Crystals with the wurtzite structure: density, formation energy and lattice parameter a

Here 9 crystals with the wurtzite structure appear with their density, formation energy and lattice parameter a, each computed with PET-OMat-S using UPET.

```
crystal  density (g/cm³)  formation energy (eV/atom)  a (Å)
BSb                5.998                        0.39   3.72
PtTe               9.778                       −0.11   4.19
WP                11.023                        0.08   3.00
BN                 3.455                       −1.24   2.55
BAs                5.084                        0.00   3.39
WAs               12.171                        0.41   3.03
BP                 2.947                       −0.41   3.20
VSe                4.516                       −0.27   4.00
CrSe               4.428                       −0.17   4.09
```

The table reveals no clear link between the lattice parameter a and the formation energy. The lattice parameter a increases steadily along BN 2.55 Å, BP 3.20 Å, BAs 3.39 Å, BSb 3.72 Å, where only one element moves down its group. The lattice parameter a peaks at 4.19 Å for PtTe and bottoms out at 2.55 Å for BN.